Computed product of resistivity and mean free path and lattice parameter a across crystals of space group P4/nmm

Below are 8 crystals of space group P4/nmm with their product of resistivity and mean free path and lattice parameter a. Each value was computed in Quantum ESPRESSO at the PBEsol level.

| crystal | resistivity × mean free path (×10⁻¹⁶ Ω m²) | a (Å) |
|---|---|---|
| TiAu | 13.897 | 3.3020 |
| ZrAg | 12.761 | 3.4466 |
| AlCu | 10.571 | 3.1911 |
| ZrCu | 10.571 | 3.2551 |
| TiVC | 9.285 | 3.0482 |
| AlAg | 7.804 | 2.8586 |
| NiRu | 4.554 | 2.6017 |
| IrRu | 4.173 | 2.6838 |

Of all entries, TiAu shows the largest product of resistivity and mean free path, 13.897 ×10⁻¹⁶ Ω m². At the other end is IrRu, with 4.173 ×10⁻¹⁶ Ω m². In most cases, where the product of resistivity and mean free path is larger, the lattice parameter a is larger. Not all pairs follow the trend. TiAu has a larger product of resistivity and mean free path than ZrAg (13.897 ×10⁻¹⁶ Ω m² vs. 12.761 ×10⁻¹⁶ Ω m²). Its lattice parameter a is smaller, though: 3.3020 Å vs. 3.4466 Å.